Below are lattice parameters a of 7 crystals of space group I4/mcm. None of the values is measured. They were computed in VASP with rev-vdW-DF2. Mean atomic mass is derived from the formula. It is not an output of the calculations.

| crystal | mean atomic mass (u) | a (Å) |
|---|---|---|
| CdGeTe2 | 110 | 8.03 |
| GaInTe2 | 110 | 8.39 |
| TiSb2 | 97 | 6.70 |
| CdGeSe2 | 86 | 7.27 |
| GaInSe2 | 86 | 8.02 |
| CdGeS2 | 62 | 8.41 |
| GaInS2 | 62 | 7.87 |

CdGeS2 has the largest lattice parameter a in the table: 8.41 Å. TiSb2 has the smallest: 6.70 Å. There is no clear pattern between the mean atomic mass and the lattice parameter a in this data. One element steps down its group in the series GaInS2 7.87 Å, GaInSe2 8.02 Å, GaInTe2 8.39 Å. Each step raises the lattice parameter a.